# Calculated band gap, surface energy and ionisation energy of films with (11-20) faces

The table covers 13 films with (11-20) faces. Its columns give the band gap, surface energy and ionisation energy. Every value comes from a calculation with r2SCAN in the unnamed code.

\begin{tabular}{lrrrrr}
\hline
crystal & crystal structure & film & band gap (eV) & surface energy (J/m²) & ionisation energy (eV) \\
\hline
KBrO3(11-20) & R3m & 11.8 Å & 4.6 & 0.195 & 6.753 \\
GaHgSbTe(11-20) & R3m & 8.9 Å & 1.0 & 0.288 & 5.044 \\
InCdSbS(11-20) & R3m & 6.6 Å & 1.4 & 0.372 & 5.330 \\
MnZn4Se5(11-20) & R3m & 8.2 Å & 1.7 & 0.422 & 5.492 \\
MgSe(11-20) & wurtzite & 8.4 Å & 3.5 & 0.503 & 6.594 \\
MgZn4S5(11-20) & R3m & 7.8 Å & 3.2 & 0.531 & 6.404 \\
CdCN2(11-20) & R-3m & 15.9 Å & 2.5 & 0.569 & 5.061 \\
NaSnP(11-20) & P6\_3mc & 5.9 Å & 1.2 & 0.578 & 4.323 \\
Al2In3As5(11-20) & R3m & 8.4 Å & 1.5 & 0.613 & 5.346 \\
AlBiO3(11-20) & R3c & 5.4 Å & 2.9 & 0.944 & 5.274 \\
MgGaInO4(11-20) & R3m & 8.4 Å & 2.3 & 1.355 & 6.179 \\
MgZnO2(11-20) & P3m1 & 4.9 Å & 2.7 & 1.378 & 5.830 \\
GaAlN2(11-20) & R3m & 7.8 Å & 2.3 & 2.269 & 5.763 \\
\hline
\end{tabular}

In most pairs of crystals, the one with the larger band gap also has the higher ionisation energy. AlBiO3(11-20) and MgGaInO4(11-20) break the tendency. With 2.9 eV, the band gap of AlBiO3(11-20) is larger than the 2.3 eV of MgGaInO4(11-20). Its ionisation energy, 5.274 eV, is lower than the 6.179 eV of MgGaInO4(11-20). Of the crystals listed, 4 contain magnesium. Their ionisation energy averages 6.252 eV, against 5.376 eV for the others. The ionisation energy is highest for KBrO3(11-20) and lowest for NaSnP(11-20). The values are 6.753 eV and 4.323 eV.